**Results for films with (100) faces: band gap, electron affinity and ionisation energy**

The table below lists the band gap, electron affinity and ionisation energy of 10 films with (100) faces, all of which I calculated with LDA in VASP 6.6.1. The crystal structures used here had already been relaxed with PBE.

| crystal | crystal structure | film | band gap (eV) | electron affinity (eV) | ionisation energy (eV) |
|---|---|---|---|---|---|
| MgSiN2(100) | Pna2_1 | 8.0 Å | 2.110 | 2.973 | 5.1 |
| SiO2(100) | P4_32_12 | 5.1 Å | 5.442 | 3.421 | 8.9 |
| ZrO2(100) | P4_2/nmc | 12.7 Å | 3.239 | 2.682 | 5.9 |
| AlB2N3(100) | Imm2 | 8.2 Å | 2.341 | 3.615 | 6.0 |
| Si5Ge(100) | Imm2 | 5.8 Å, H-capped | 1.372 | 3.575 | 4.9 |
| SiGe2(100) | Pmn2_1 | 8.0 Å, H-capped | 1.146 | 3.545 | 4.7 |
| Si2GeC(100) | Pmn2_1 | 3.4 Å | 0.781 | 4.303 | 5.1 |
| SiGe5(100) | I-4m2 | 8.1 Å, H-capped | 0.899 | 3.730 | 4.6 |
| Na4MgTe2Cl2(100) | I4/mmm | 11.8 Å | 1.232 | 3.290 | 4.5 |
| SiGe(100) | Pmna | 7.9 Å, H-capped | 1.064 | 3.667 | 4.7 |

In general I found that a larger band gap goes together with a smaller electron affinity, but not in every case. For AlB2N3(100) and Na4MgTe2Cl2(100), the relation is reversed. The band gap of AlB2N3(100) is larger (2.341 eV against 1.232 eV), but its electron affinity is larger (3.615 eV against 3.290 eV).